Table of static permittivity and longitudinal speed of sound for crystals that contain magnesium

Each of the 14 crystals that contain magnesium in this table has its static permittivity and longitudinal speed of sound given, calculated with PBEsol in VASP.

```
crystal            static relative permittivity  longitudinal speed of sound (km/s)
Mg2TiSnO6 (R3)                            14.81                                 7.5
Ca2MgC3N6 (C2/m)                           8.31                                 6.9
MgZnO2 (P-6m2)                            11.41                                 6.9
Mg6WTeO12 (R-3)                           15.03                                 6.8
MgCdO2 (Pmmn)                             20.40                                 6.3
Ca2MgSe3 (P-3m1)                          13.52                                 5.1
MgZnCd2S4 (P3m1)                           8.69                                 4.7
Ba2MgS3 (P-3m1)                           16.91                                 4.5
MgZnSe2 (P-4m2)                            8.72                                 4.4
MgZnSe2 (Pmc2_1)                           8.60                                 4.4
Mg3TeSe2 (Cmc2_1)                          7.70                                 4.2
MgTa2O6 (Amm2)                             6.19                                 4.0
Mg3Te2Se (Imm2)                            7.83                                 3.9
Mg3Te2Se (P3m1)                            7.86                                 3.9
```

Ca2MgC3N6 (longitudinal speed of sound 6.9 km/s) and Mg6WTeO12 (longitudinal speed of sound 6.8 km/s) are nearly level in longitudinal speed of sound. In static permittivity they differ clearly, 8.31 against 15.03. Crystals with a higher longitudinal speed of sound mostly have a higher static permittivity too.

Ca2MgC3N6 and Ba2MgS3 go against this. Ca2MgC3N6 has the higher longitudinal speed of sound, 6.9 km/s to 4.5 km/s, while its static permittivity of 8.31 is lower than the 16.91 of Ba2MgS3. Of the crystals here, 6 contain selenium. The longitudinal speed of sound averages 4.3 km/s among them and 6.0 km/s among the rest.